Data brief: maximum atomic spin moment and density of states near the Fermi level of films with (0001) faces that contain tin

Using r2SCAN in the unnamed code, the maximum atomic spin moment and density of states near the Fermi level were calculated for 8 films with (0001) faces that contain tin, and the results are tabulated below. The crystal structures had been relaxed beforehand with PBEsol.

```json
[
  {"crystal": "Mn3Sn(0001)", "film": "8 Å, Mn at the surface", "max. spin moment of an atom (μB)": 3.515, "DOS within 0.2 eV of the Fermi level (states/eV per atom)": 0.916},
  {"crystal": "Fe6SiSn(0001)", "film": "8 Å, Si at the surface", "max. spin moment of an atom (μB)": 2.864, "DOS within 0.2 eV of the Fermi level (states/eV per atom)": 0.859},
  {"crystal": "Mn3Fe3Sn2(0001)", "film": "8 Å, Fe at the surface", "max. spin moment of an atom (μB)": 2.787, "DOS within 0.2 eV of the Fermi level (states/eV per atom)": 0.987},
  {"crystal": "Fe3Sn(0001)", "film": "8 Å, Sn at the surface", "max. spin moment of an atom (μB)": 2.813, "DOS within 0.2 eV of the Fermi level (states/eV per atom)": 0.807},
  {"crystal": "Ti3Mn3Sn2(0001)", "film": "8 Å, Ti at the surface", "max. spin moment of an atom (μB)": 2.706, "DOS within 0.2 eV of the Fermi level (states/eV per atom)": 0.799},
  {"crystal": "GaFe6Sn(0001)", "film": "8 Å, Ga at the surface", "max. spin moment of an atom (μB)": 2.880, "DOS within 0.2 eV of the Fermi level (states/eV per atom)": 0.773},
  {"crystal": "Mn3Ni3Sn2(0001)", "film": "8 Å, Ni at the surface", "max. spin moment of an atom (μB)": 3.190, "DOS within 0.2 eV of the Fermi level (states/eV per atom)": 0.539},
  {"crystal": "Fe6GeSn(0001)", "film": "8 Å, Ge at the surface", "max. spin moment of an atom (μB)": 2.874, "DOS within 0.2 eV of the Fermi level (states/eV per atom)": 0.858}
]
```

No clear link between the maximum atomic spin moment and the density of states near the Fermi level appears in these data. Of the entries, 5 contain iron. Their mean maximum atomic spin moment is 2.844 μB, compared with 3.137 μB for the others.